A look at the mean nearest-neighbour distance and layer spacing of sheets that contain tin

The table below lists the mean nearest-neighbour distance and layer spacing of 11 sheets that contain tin. I calculated all values with rev-vdW-DF2 in VASP.

```json
[
  {"crystal": "SnBiSbS4", "form": "turned 180°, S over S", "mean nearest-neighbour distance (Å)": 2.78, "layer spacing (Å)": 13.63},
  {"crystal": "PtSn2S6", "form": "2 layers", "mean nearest-neighbour distance (Å)": 2.48, "layer spacing (Å)": 5.66},
  {"crystal": "ZnSnS2", "form": "2 layers", "mean nearest-neighbour distance (Å)": 2.44, "layer spacing (Å)": 7.77},
  {"crystal": "SnSe", "form": "4 layers", "mean nearest-neighbour distance (Å)": 2.76, "layer spacing (Å)": 5.83},
  {"crystal": "MnSnP2S6", "form": "2 layers", "mean nearest-neighbour distance (Å)": 2.19, "layer spacing (Å)": 6.49},
  {"crystal": "Sn2SeS", "form": "4 layers", "mean nearest-neighbour distance (Å)": 2.66, "layer spacing (Å)": 5.81},
  {"crystal": "PbSnS2", "form": "3 layers", "mean nearest-neighbour distance (Å)": 2.67, "layer spacing (Å)": 5.78},
  {"crystal": "ZrSn2Se3S3", "form": "2 layers", "mean nearest-neighbour distance (Å)": 2.61, "layer spacing (Å)": 6.09},
  {"crystal": "VSn2Se6", "form": "2 layers", "mean nearest-neighbour distance (Å)": 2.54, "layer spacing (Å)": 5.84},
  {"crystal": "Si2SnC3", "form": "2 layers", "mean nearest-neighbour distance (Å)": 1.84, "layer spacing (Å)": 9.68},
  {"crystal": "SnSeS", "form": "5 layers", "mean nearest-neighbour distance (Å)": 2.65, "layer spacing (Å)": 5.97}
]
```

The largest mean nearest-neighbour distance in the table belongs to SnBiSbS4, at 2.78 Å, and the smallest to Si2SnC3, at 1.84 Å. In this table I find no clear connection between the layer spacing and the mean nearest-neighbour distance.